Table of density and volume per atom for crystals that contain phosphorus

Listed here are 18 crystals that contain phosphorus with their density and volume per atom, as calculated with PET-OMAD-S in UPET 0.3.1.

```
crystal,structure,density (g/cm³),volume per atom (Å³)
Ta6AsP5,P-62m,11.6,15.68
OsPbAsP,P3m1,8.8,23.67
TaNbMo4P6,Cm,8.0,14.53
BaRu2P2,I4/mmm,6.9,19.28
GaIn3As3P,R3m,5.3,26.18
Ga2In2As3P,Fmm2,5.3,24.69
Ga4SbAsP2,I-42m,4.9,22.63
Y4AsP3,Pm-3m,4.8,22.45
Ga2AsP,R3m,4.8,21.37
GaIn2P3,Cm,4.6,23.57
YZn3As2P,P-6m2,4.4,25.30
Cu3PS4,Pmc2_1,4.2,17.35
AlGa2InP4,Cm,3.9,21.43
Al2Ga2AsP3,Amm2,3.6,20.90
PdB3P3,Amm2,3.5,15.79
Al4SbAsP2,Pm,3.3,23.03
GaAlP2,Pmc2_1,3.2,20.30
B5P3N2,R3m,3.1,9.29
```

Of the crystals listed, GaIn3As3P has the largest volume per atom, 26.18 Å³, and B5P3N2 the smallest, 9.29 Å³. The density does not follow the volume per atom in any clear way here. The density of a crystal is its mean atomic mass in u divided by its volume per atom in Å³, times 1.6605 to give g/cm³. Averaged over the 10 crystals that contain arsenic, the volume per atom comes to 22.59 Å³, against 17.69 Å³ for the rest. With volumes per atom of 23.67 Å³ and 23.57 Å³, OsPbAsP and GaIn2P3 are almost alike in this respect. Their densities, 8.8 g/cm³ and 4.6 g/cm³, are not.